## Table: maximum gap near the Fermi level, distance to the site's neighbours and change in volume per atom for point defects in crystals that contain phosphorus

For this entry we calculated the maximum gap near the Fermi level, distance to the site's neighbours and change in volume per atom of 9 point defects in crystals that contain phosphorus, using r2SCAN as implemented in the unnamed code.

```
crystal	crystal structure	defect	max. gap near the Fermi level (eV)	mean distance to neighbours (Å)	change in volume (%)
BaSnP2O8	C2/m	25% Si	4.215	1.618	1.5
AlIn3P4	P-43m	Si-doped, cell of 32 atoms	1.522	2.312	-0.1
AlGa2P3	P3m1	Zn-doped, cell of 36 atoms	1.600	2.358	-0.2
InP	zinc blende	Au-doped, cell of 32 atoms	0.706	2.430	-1.1
Al2AsP	P3m1	S-doped, cell of 48 atoms	1.355	2.456	-0.3
MgGeP2	I-42d	25% Ag	1.304	2.494	-1.1
Ga2AsP	Cm	11.1% Se, −0.75% biaxial strain in the (11-20) plane	1.453	2.525	0.7
Al2In5AsP6	Imm2	20% Sn	0.782	2.557	1.4
CdP2	Pna2_1	Te-doped, cell of 24 atoms	1.011	2.603	3.5
```

The largest distance to the site's neighbours belongs to Te-doped CdP2, with 2.603 Å, and the smallest distance to the site's neighbours to BaSnP2O8 with 25% Si, with 1.618 Å. Where the maximum gap near the Fermi level is larger, the distance to the site's neighbours is usually smaller. An exception to watch for is Ga2AsP with 11.1% Se. Its maximum gap near the Fermi level of 1.453 eV is above the 0.706 eV of Au-doped InP, and still its distance to the site's neighbours (2.525 Å) is larger than that of Au-doped InP (2.430 Å).